**Films with (110) faces: work function and density of states near the Fermi level**

Using r2SCAN+SOC in the unnamed code, the work function and density of states near the Fermi level were calculated for 6 films with (110) faces, and the results are tabulated below. Structures come from an earlier relaxation with PBE.

| crystal | crystal structure | film | work function (eV) | DOS within 0.2 eV of the Fermi level (states/eV per atom) |
|---|---|---|---|---|
| Al2CuIr(110) | Cmme | 8.7 Å | 4.784 | 0.364 |
| Mo(110) | bcc | 8.9 Å | 4.652 | 0.867 |
| Ti3Ni2IrGe6(110) | – | 10 Å, Ir at the surface | 4.581 | 0.596 |
| HfTiSi2Ge2(110) | F222 | 4.4 Å | 4.457 | 0.497 |
| Na2CdPb(110) | F-43m | 8.0 Å | 3.077 | 0.349 |
| Hf2TiCN2(110) | I4/mmm | 8.9 Å | 2.569 | 0.220 |

As a tendency, a larger work function goes with a higher density of states near the Fermi level. Compare Al2CuIr(110) with Ti3Ni2IrGe6(110): the work function is 4.784 eV against 4.581 eV, so larger for Al2CuIr(110), while the density of states near the Fermi level of Al2CuIr(110) is lower, 0.364 states/eV per atom against 0.596 states/eV per atom. Mo(110) has the highest density of states near the Fermi level (0.867 states/eV per atom), while Hf2TiCN2(110) has the lowest density of states near the Fermi level (0.220 states/eV per atom).